**Table of gap between filled and empty levels and maximum atomic spin moment for point defects in crystals that contain oxygen**

Each row gives one of 17 point defects in crystals that contain oxygen, with the gap between filled and empty levels and maximum atomic spin moment calculated with r2SCAN in Quantum ESPRESSO. The geometries used here had been relaxed with PBEsol.

| crystal | crystal structure | defect | gap between filled and empty levels (eV) | max. spin moment of an atom (μB) |
|---|---|---|---|---|
| MgSiO3 | C2/c | 8.33% N | 2.2 | 0.542 |
| Mg2SiO4 | P-3m1 | 12.5% N | 1.6 | 0.543 |
| TiSi2O6 | C222 | 16.7% N | 1.3 | 0.545 |
| Ti3SiO8 | P-4m2 | N-doped, cell of 24 atoms | 1.1 | 0.603 |
| Zr2N2O | Immm | 25% V, +3% biaxial strain in the (100) plane | 0.8 | 0.762 |
| MoO3 | P2_1/c | La-doped, cell of 32 atoms | 0.8 | 0.731 |
| LaTaO4 | Cmc2_1 | Mo-doped, cell of 24 atoms | 0.5 | 0.425 |
| NaNO2 | Imm2 | W-doped, cell of 32 atoms | 0.5 | 0.125 |
| TiSiN2O | Cc | 16.7% Cl | 0.3 | 0.376 |
| TiO2 | P4_2/mnm | V-doped, cell of 24 atoms | 0.3 | 0.795 |
| Sr6HfO8 | Fm-3m | 12.5% Br | 0.2 | 0.022 |
| HfSiO4 | Cmmm | 25% P | 0.1 | 0.423 |
| ZnCdO2 | P3m1 | Ag-doped, cell of 32 atoms | 0.0 | 0.311 |
| Ba3Zr2O7 | I4/mmm | O vacancy (site 2 of 3), cell of 23 atoms | 0.0 | 0.000 |
| MgZnO2 | P2 | Cu-doped, cell of 32 atoms | 0.0 | 0.600 |
| BaZrO3 | cubic perovskite | 16.7% N | 0.0 | 0.719 |
| Na2NiO2 | Immm | 25% Al, −0.5% biaxial strain in the (100) plane | 0.0 | 0.965 |

At 0.965 μB, the maximum atomic spin moment of Na2NiO2 with 25% Al is the largest in the table. That of the O vacancy in Ba3Zr2O7, at 0.000 μB, is the smallest. No clear link between the gap between filled and empty levels and the maximum atomic spin moment appears in these data.